## Calculated minimum optical phonon frequency and density of states near the Fermi level of crystals that contain platinum

Listed here are 13 crystals that contain platinum with their minimum optical phonon frequency and density of states near the Fermi level. The values come from calculations with PBE+D3(BJ), run in VASP 6.6.1. Being fixed by the formula, the mean atomic mass is listed for reference and was not calculated.

| crystal | min. optical phonon at Γ (cm⁻¹) | mean atomic mass (u) | DOS within 0.2 eV of the Fermi level (states/eV per atom) |
|---|---|---|---|
| PtSe2 (CdI2 type) | 160 | 117.7 | 0.245 |
| PtTeS (R3m) | 97 | 118.2 | 0.598 |
| PtSnSe2S2 (C2/m) | 80 | 89.3 | 0.057 |
| PtPb2 (I4/mmm) | 50 | 203.2 | 0.606 |
| ZrPtSe4 (P-3m1) | 34 | 100.4 | 0.175 |
| PtPbS4 (P-3m1) | 32 | 88.4 | 0.170 |
| PtAs2 (I4/mmm) | 30 | 115.0 | 0.452 |
| PtIrO4 (P-3m1) | 30 | 75.2 | 0.445 |
| HfPtSe4 (P-3m1) | 29 | 114.9 | 0.132 |
| HfPt2Se6 (P-3m1) | 26 | 115.8 | 0.130 |
| Pt3Te2 (I4/mmm) | 26 | 168.1 | 0.408 |
| NbPtSe2S2 (P2/m) | -143 | 85.0 | 0.648 |
| PtSeS (P-6m2) | -208 | 102.0 | 0.579 |

The minimum optical phonon frequency ranges from -208 cm⁻¹ for PtSeS to 160 cm⁻¹ for PtSe2. Across these crystals, mean atomic masses and minimum optical phonon frequencies vary without evident connection. Similar mean atomic mass does not imply similar minimum optical phonon frequency: ZrPtSe4 (100.4 u, 34 cm⁻¹) and PtSeS (102.0 u, -208 cm⁻¹) show this.

By convention, imaginary phonon frequencies are listed in the table as negative numbers. Any such value indicates that the structure is unstable in this form.